I ran TPSS calculations in VASP 6.6.1 for 7 crystals that contain lithium, and the table gives their band gap and volume per atom. Mean atomic masses are taken from the formulas and are not calculated results.

\begin{tabular}{lrrr}
\hline
crystal & mean atomic mass (u) & band gap (eV) & volume per atom (Å³) \\
\hline
NaLiTa2S6 (Cmmm) & 58 & 0.0 & 20.4 \\
LiBi (P4/mmm) & 108 & 0.0 & 23.3 \\
LiGaInPt (F-43m) & 97 & 0.0 & 16.2 \\
LiAu2 (Cmmm) & 134 & 0.0 & 17.4 \\
NaLiTa2O6 (Cmmm) & 49 & 2.4 & 11.8 \\
NaLiTa2Se6 (Cmmm) & 87 & 0.0 & 23.6 \\
Li3NbS4 (P-43m) & 30 & 2.9 & 28.8 \\
\hline
\end{tabular}

In this set, Li3NbS4 has the largest volume per atom and NaLiTa2O6 the smallest volume per atom, with values of 28.8 Å³ and 11.8 Å³. There is no clear trend linking the mean atomic mass to the volume per atom in these results. Along NaLiTa2O6 11.8 Å³, NaLiTa2S6 20.4 Å³, NaLiTa2Se6 23.6 Å³, where one element moves down its group, the volume per atom rises step by step. Calculations of this kind do not show whether all of these crystals can be made, and some of them exist only on paper.